Table of change in volume per atom and distance to the site's neighbours, boron-doped crystals that contain carbon

Listed: change in volume per atom and distance to the site's neighbours of 9 boron-doped crystals that contain carbon. All values were calculated with SevenNet-0 in SevenNet 0.13.0.

```
crystal,crystal structure,defect,change in volume (%),mean distance to neighbours (Å)
CaCdC2O6,R-3,"B-doped, cell of 40 atoms",0.6,1.383
LaC2,I4/mmm,"B-doped, cell of 24 atoms",0.7,1.424
C,Ia-3,"B-doped, cell of 32 atoms",0.8,1.639
SiC,wurtzite,"B-doped, cell of 48 atoms",1.0,2.001
TiSi4C5,R3m,"B-doped, cell of 40 atoms",1.2,2.009
Si2PbC3,P6_3mc,"B-doped, cell of 36 atoms",0.8,2.012
TiWSi3C5,P3m1,"B-doped, cell of 40 atoms",0.5,2.096
Zr2CN,R-3m,"B-doped, cell of 28 atoms",0.8,2.369
ZrHfC2,R-3m,"B-doped, cell of 28 atoms",0.7,2.408
```

The distance to the site's neighbours ranges from 1.383 Å for B-doped CaCdC2O6 to 2.408 Å for B-doped ZrHfC2. No clear relation between the distance to the site's neighbours and the change in volume per atom is seen in this table.